# Films with (010) faces, band gap, electron affinity and ionisation energy

The numbers in this table are calculated, not measured: band gap, electron affinity and ionisation energy for 11 films with (010) faces, from MS2 runs in VASP 6.6.1. The crystal structures were relaxed beforehand with PBE.

```
crystal	crystal structure	film	band gap (eV)	electron affinity (eV)	ionisation energy (eV)
Si2N2O(010)	Cmc2_1	11.1 Å	3.41	3.28	6.689
SiGeO4(010)	P2_12_12	7.0 Å	3.08	4.36	7.439
TeO2(010)	P2_12_12_1	10.2 Å	3.03	2.95	5.984
BiSeCl(010)	Pnma	8.3 Å	2.28	3.83	6.113
MgZnCd2Te4(010)	Cm	11.5 Å	1.85	3.69	5.547
AlGaIn2As4(010)	Cm	8.4 Å	1.34	3.90	5.241
Al2GaAs2P(010)	–	12 Å, P at the surface	1.33	4.15	5.473
Al2GaAs3(010)	–	12 Å, As at the surface	1.32	4.08	5.398
Si2GeN4(010)	P2_1/m	7.5 Å	1.11	4.84	5.954
Al2GaSbAs2(010)	–	12 Å, Sb at the surface	0.80	4.03	4.830
In3AsP2(010)	Imm2	6.4 Å	0.62	4.56	5.177
```

- Roughly speaking, band gap follows ionisation energy: a higher ionisation energy mostly goes with a larger band gap.
- Si2GeN4(010) and AlGaIn2As4(010) don't fit this. The ionisation energy of Si2GeN4(010) is higher (5.954 eV vs. 5.241 eV), but its band gap of 1.11 eV is smaller than the 1.34 eV of AlGaIn2As4(010).
- SiGeO4(010) comes out with the highest ionisation energy, 7.439 eV. The lowest ionisation energy belongs to Al2GaSbAs2(010), at 4.830 eV.